# Density and mean nearest-neighbour distance for a set of crystals of space group P-6

Each row gives one of 15 crystals of space group P-6. The columns hold the density and mean nearest-neighbour distance, as calculated with PBEsol in VASP 6.6.1.

```
crystal     density (g/cm³)  mean nearest-neighbour distance (Å)
Hf2Ru2AsP            12.083                                2.520
Mg5Co9Sb7             7.232                                2.551
TaWC2                14.171                                2.108
NaMgPt4              14.850                                2.755
NbVC2                 6.311                                2.035
NbRuN2                8.551                                2.013
Si3Sn3N8              5.006                                1.820
SrTiZn6Ge3            6.555                                2.613
Ti2Ru2AsP             7.922                                2.445
TaNbN2               11.141                                2.073
Ni6Si2Ge              8.046                                2.322
Zr2Ru2AsP             8.740                                2.542
Ba2MgTe3              3.784                                2.932
TaNb2V3C6             7.415                                2.036
TaMoN2               11.539                                2.053
```

These data show no clear trend of mean nearest-neighbour distance with density. Ti2Ru2AsP 7.922 g/cm³, Zr2Ru2AsP 8.740 g/cm³, Hf2Ru2AsP 12.083 g/cm³: one element is replaced by the one below it in the same group. The density goes up every time.